The table lists the elastic constant C44 and transverse speed of sound of 13 crystals of space group F-43m, calculated with PET-MAD-S 1.6 in UPET. The mean atomic mass is given by the composition and needs no calculation.

| crystal | C44 (GPa) | transverse speed of sound (km/s) | mean atomic mass (u) |
|---|---|---|---|
| Ge5SnN8 | 201 | 4.574 | 42.4 |
| ScTiIr4 | 109 | 2.520 | 143.6 |
| ZrHfAl4 | 93 | 4.010 | 62.9 |
| TiCu4Ru | 80 | 3.093 | 67.2 |
| Li2AlRh | 60 | 2.921 | 35.9 |
| LuYZnOs | 44 | 1.814 | 129.9 |
| Al5AgTe8 | 33 | 1.922 | 90.3 |
| Na2CdGe | 24 | 1.989 | 57.8 |
| CaHfZnIr | 20 | 1.577 | 119.0 |
| MoTeS | 19 | 1.373 | 85.2 |
| CsNaGeCl6 | 7 | 1.846 | 49.0 |
| CsNaGeBr6 | 5 | 1.321 | 78.7 |
| KMg2Ga | 4 | 1.229 | 39.4 |

The transverse speed of sound ranges from 1.229 km/s for KMg2Ga to 4.574 km/s for Ge5SnN8. Most crystals with a higher elastic constant C44 also show a higher transverse speed of sound. ScTiIr4 and TiCu4Ru are one exception to this tendency: ScTiIr4 has the higher elastic constant C44 (109 GPa against 80 GPa), yet its transverse speed of sound is lower (2.520 km/s against 3.093 km/s).